A table of distance to the site's neighbours and change in volume per atom for copper-doped crystals

Using LAMMPS with EAM, the distance to the site's neighbours and change in volume per atom of 13 copper-doped crystals were calculated, and they are listed in the following table.

| crystal | crystal structure | defect | mean distance to neighbours (Å) | change in volume (%) |
|---|---|---|---|---|
| Mg | fcc | Cu-doped, cell of 27 atoms | 3.12 | -2.2 |
| Ag3Au | I4/mmm | Cu-doped, cell of 32 atoms | 2.85 | -0.6 |
| Au | fcc | Cu-doped, cell of 27 atoms | 2.85 | -1.1 |
| Al6Ag | C2/m | Cu-doped, cell of 28 atoms | 2.82 | -1.0 |
| AuPd | R-3m | Cu-doped, cell of 32 atoms | 2.80 | -0.5 |
| AuPt3 | Cu3Au type | Cu-doped, cell of 32 atoms | 2.74 | -1.2 |
| Pt | fcc | Cu-doped, cell of 27 atoms | 2.74 | -1.1 |
| Pd | fcc | Cu-doped, cell of 27 atoms | 2.73 | -0.6 |
| W | bcc | Cu-doped, cell of 32 atoms | 2.71 | -0.3 |
| AlPt | P2_13 | Cu-doped, cell of 32 atoms | 2.59 | -0.7 |
| FeCo3Ni3Pt | P-4m2 | Cu-doped, cell of 32 atoms | 2.55 | 0.0 |
| Fe3Pt | Cu3Au type | Cu-doped, cell of 32 atoms | 2.55 | -0.3 |
| Al2Pt | I4/mmm | Cu-doped, +1% biaxial strain in the (001) plane, cell of 24 atoms | 2.51 | -0.3 |

Cu-doped Mg has the largest distance to the site's neighbours in the table, 3.12 Å, and Cu-doped Al2Pt has the smallest, 2.51 Å. Crystals with a larger distance to the site's neighbours mostly have a smaller change in volume per atom. Compared with Cu-doped AuPt3, Cu-doped Ag3Au has a larger distance to the site's neighbours (2.85 Å against 2.74 Å) but a larger change in volume per atom (-0.6 % against -1.2 %), which runs against the trend. Taking the 6 crystals that contain platinum separately, their mean distance to the site's neighbours is 2.61 Å, compared with 2.84 Å for the remaining crystals.